The table lists the bulk modulus, minimum direct gap and elastic constant C44 of 7 crystals that contain boron. All values were calculated with PBE in Quantum ESPRESSO 7.5.

| crystal | bulk modulus (GPa) | minimum direct gap (eV) | C44 (GPa) |
|---|---|---|---|
| LiBF4 (P-43m) | 38 | 8.94 | 13.2 |
| Al3BAs4 (P-43m) | 77 | 1.10 | 60.4 |
| GaB3P4 (P-43m) | 131 | 0.40 | 125.6 |
| AlB2PN2 (P3m1) | 204 | 1.17 | 130.4 |
| BP (wurtzite) | 162 | 2.74 | 134.6 |
| BAs (zinc blende) | 132 | 3.27 | 144.3 |
| Al3BN4 (P-43m) | 221 | 3.36 | 196.3 |

Between minimum direct gap and elastic constant C44, no clear connection appears in this table. Of all entries, the minimum direct gap of LiBF4 is largest (8.94 eV). That of GaB3P4 is smallest (0.40 eV). Averaged over the 3 crystals that contain phosphorus, the minimum direct gap is 1.44 eV. Averaged over the others, it is 4.17 eV.